We calculated the band gap and ionisation energy of 9 films that contain hydrogen. The method was PBE. The calculations ran in SIESTA 5.4.2. The atomic positions and cells had already been relaxed with PBEsol.

```
crystal,crystal structure,film,band gap (eV),ionisation energy (eV)
CuH(10-10),wurtzite,4.9 Å,0.208,4.24
Si3H(111),–,"9 Å, H-capped, H at the surface",1.129,4.81
La4H3N3(100),P2/m,6.0 Å,1.625,3.63
CsKMnH6(110),F-43m,9.0 Å,1.889,4.89
AlH3(11-20),R-3c,11.0 Å,2.015,6.51
LaAlH6(11-20),R-3m,12.9 Å,2.269,5.25
K2PtH4(100),I4/mmm,14.2 Å,2.493,4.69
AlHO2(001),Pa-3,7.1 Å,4.133,6.94
MgZnHF3(110),Cmcm,4.5 Å,6.310,7.89
```

As a rule, a higher ionisation energy goes with a larger band gap in this table. Not every pair follows the trend. For CsKMnH6(110), the ionisation energy is 4.89 eV and the band gap is 1.889 eV. For K2PtH4(100), they are 4.69 eV and 2.493 eV. So CsKMnH6(110) has the higher ionisation energy but the smaller band gap. Split the table into two groups. The 3 crystals that contain aluminium have a mean ionisation energy of 6.23 eV. The rest have a mean of 5.03 eV.